# Band gaps of crystals that contain gallium

For 8 crystals that contain gallium I have put together the band gaps below. None of these numbers are measured. They come from PBE0@PBE calculations run in GPAW 26.7.0. For the crystal structures, a relaxation with another method, r2SCAN, was done first. Only the mean atomic mass is not a calculated value here. It is taken from the formula of each crystal.

| crystal | mean atomic mass (u) | band gap (eV) |
|---|---|---|
| Ga6AsP5 (P3m1) | 54.01 | 2.52 |
| GaAlP2 (P-4m2) | 39.66 | 2.90 |
| Al3Ga2In3P8 (Cm) | 50.79 | 2.73 |
| Al4GaSb5 (Imm2) | 78.65 | 2.12 |
| Al3GaAsP3 (Cm) | 39.81 | 2.92 |
| Al2Ga3Sb4As (Imm2) | 82.51 | 1.53 |
| AlGa2SbAs2 (Cm) | 73.01 | 1.81 |
| Al4GaIn5Sb8As2 (C2) | 93.78 | 1.38 |

There is a tendency for a higher mean atomic mass to go with a smaller band gap. It is a tendency, not a strict rule. An example that does not fit is Al4GaSb5, whose mean atomic mass of 78.65 u is higher than the 73.01 u of AlGa2SbAs2, while its band gap, at 2.12 eV, is larger than the 1.81 eV of AlGa2SbAs2.